**Crystals of space group P-6m2 that contain fluorine and their lattice parameter c, density and volume per atom**

Listed here are 7 crystals of space group P-6m2 that contain fluorine with their lattice parameter c, density and volume per atom, calculated with SevenNet-0+D3(BJ) in SevenNet.

\begin{tabular}{lrrr}
\hline
crystal & c (Å) & density (g/cm³) & volume per atom (Å³) \\
\hline
NaCdCO3F & 4.30 & 3.81 & 13.362 \\
KCdCO3F & 4.48 & 3.86 & 14.178 \\
KCaCO3F & 4.47 & 2.59 & 14.492 \\
RbCdCO3F & 4.60 & 4.43 & 14.835 \\
CsCdCO3F & 4.84 & 4.83 & 15.912 \\
KSrCO3F & 4.71 & 3.01 & 16.213 \\
KPbCO3F & 4.76 & 4.56 & 16.930 \\
\hline
\end{tabular}

The volume per atom tends to be larger in crystals whose lattice parameter c is larger. For KCdCO3F and KCaCO3F the order is not as expected. KCdCO3F has a larger lattice parameter c (4.48 Å against 4.47 Å) and a smaller volume per atom (14.178 Å³ against 14.492 Å³). Of all entries, CsCdCO3F has the largest lattice parameter c (4.84 Å). NaCdCO3F has the smallest (4.30 Å).